Elastic constant C11, band gap and lattice parameter c of crystals of space group I-4 that contain oxygen

The table below gives elastic constant C11, band gap and lattice parameter c for 10 crystals of space group I-4 that contain oxygen, calculated with PBE using VASP 6.6.1.

```
crystal    C11 (GPa)  band gap (eV)  c (Å)
Mg4NbAlO8      116.4          3.552  6.943
AlPO4           67.5          5.654  7.457
CsLiTeO4        45.8          2.851  8.212
LiMnAsO4        65.4          1.329  7.952
ScAsO4          30.2          4.518  8.353
SnCO4           77.9          2.603  6.725
LiCdPO4         84.0          3.145  7.606
LiPbBO4        124.8          1.294  7.163
GaPO4           58.7          4.645  7.492
BPO4           147.9          7.261  6.711
```

BPO4 has the highest elastic constant C11 in the table, at 147.9 GPa. The lowest elastic constant C11 belongs to ScAsO4, at 30.2 GPa. Across the table, a larger lattice parameter c tends to go with a lower elastic constant C11. LiCdPO4 and AlPO4 go against this tendency. LiCdPO4 has the larger lattice parameter c of the two (7.606 Å against 7.457 Å), yet its elastic constant C11 (84.0 GPa) is higher than that of AlPO4 (67.5 GPa). The lattice parameter c is almost the same for SnCO4 (6.725 Å) and BPO4 (6.711 Å), yet the elastic constant C11 differs clearly, 77.9 GPa against 147.9 GPa. The elastic constant C11 decreases steadily as one element moves down its group of the periodic table: BPO4 147.9 GPa, AlPO4 67.5 GPa, GaPO4 58.7 GPa.